# Table of crystals of space group C222 that contain silver with their computed lattice parameter b, density and lattice parameter a

For 6 crystals of space group C222 that contain silver we calculated the lattice parameter b, density and lattice parameter a with PET-OMAD-S in UPET, and the table collects the results. The mean atomic mass is not a calculated result. It follows directly from the formula.

```
crystal,b (Å),density (g/cm³),mean atomic mass (u),a (Å)
Mg3Ag5,8.534,7.4,77,5.68
AgAuSn8,11.730,8.4,125,6.52
Mg3Cu2Ag3,8.390,6.8,65,5.48
Mg3Cu3Ag2,8.117,6.5,60,5.47
Mg3CuAg4,8.458,7.1,71,5.58
Al8CuAg3,8.769,5.0,50,5.20
```

Order the rows by mean atomic mass, and the lattice parameter a column comes out sorted as well, without a single crystal out of place.